Calculated density, shear modulus and elastic constant C44 for crystals of three elements

The table below lists the density, shear modulus and elastic constant C44 of 10 crystals of three elements. I calculated all values with LDA in the unnamed plane-wave code.

```
crystal  structure  density (g/cm³)  shear modulus (GPa)  C44 (GPa)
Cs3TaO8      I-42m              5.7                 14.2        8.9
Rb3TaO8      I-42m              5.1                 18.3       11.7
In4As3P      P-43m              5.6                 28.4       37.7
Ge3Sn4C      P-43m              6.0                 34.1       42.1
Al3BAs4      P-43m              4.1                 50.9       64.0
Ga4PN3       P-43m              5.6                 85.1      114.0
YGa3N4       Pm-3m              6.8                107.2      144.3
Al3BN4       P-43m              3.4                151.6      209.8
YAl3N4       Pm-3m              4.7                173.8      202.5
ScTiN2      P4/mmm              5.1                201.3      193.4
```

The highest elastic constant C44 in the table belongs to Al3BN4, at 209.8 GPa, and the lowest to Cs3TaO8, at 8.9 GPa. Crystals with a higher elastic constant C44 mostly turn out to have a higher shear modulus as well. Al3BN4 and ScTiN2 break the pattern. With 209.8 GPa, Al3BN4 has the higher elastic constant C44 (against 193.4 GPa for ScTiN2), while its shear modulus of 151.6 GPa is lower than the 201.3 GPa of ScTiN2. If I separate the 5 crystals that contain nitrogen from the others, their mean elastic constant C44 comes to 172.8 GPa, compared with 32.9 GPa.